# Screening results: maximum shift of a host atom and outward shift of the neighbours for point defects in crystals that contain tungsten

For this screening we calculated the maximum shift of a host atom and outward shift of the neighbours of 11 point defects in crystals that contain tungsten using PET-OMat-S as implemented in UPET, and the results are collected in the table.

| crystal | crystal structure | defect | max. shift of a host atom (Å) | mean outward shift of neighbours (Å) |
|---|---|---|---|---|
| WMoSi4 | C2/m | W vacancy, cell of 35 atoms | 0.062 | -0.038 |
| HfW2 | cubic Laves | W vacancy, cell of 23 atoms | 0.038 | -0.032 |
| TaWMoP3 | Amm2 | W-on-Ta antisite, cell of 30 atoms | 0.026 | -0.024 |
| TiW7 | P2/m | W-on-Ti antisite, cell of 32 atoms | 0.019 | -0.011 |
| ZrHfW4 | F-43m | Hf vacancy, cell of 23 atoms | 0.034 | -0.001 |
| Na6WSnO8 | P2 | Sn-on-Na antisite (site 1 of 6), cell of 32 atoms | 0.155 | 0.000 |
| WS2 | – | S vacancy, sheet, cell of 35 atoms | 0.079 | 0.001 |
| CrW2MoN4 | P3m1 | W vacancy (site 1 of 2), cell of 31 atoms | 0.257 | 0.040 |
| UWB4 | Cmmm | U-on-W antisite, cell of 24 atoms | 0.204 | 0.101 |
| WO3 | P6/mmm | O vacancy (site 1 of 2), cell of 23 atoms | 0.315 | 0.140 |
| WSiC2 | R3m | Si-on-C antisite (4-fold site), cell of 28 atoms | 0.641 | 0.358 |

At the top of the range, the outward shift of the neighbours of the Si-on-C antisite in WSiC2 is largest, at 0.358 Å. At the bottom sits the W vacancy in WMoSi4, with -0.038 Å. Crystals with a larger maximum shift of a host atom mostly have a larger outward shift of the neighbours as well, though the trend is not strict. Not every crystal fits, though. The W vacancy in WMoSi4 has a maximum shift of a host atom of 0.062 Å against 0.019 Å for the W-on-Ti antisite in TiW7, but its outward shift of the neighbours, at -0.038 Å, is smaller than the -0.011 Å of the W-on-Ti antisite in TiW7.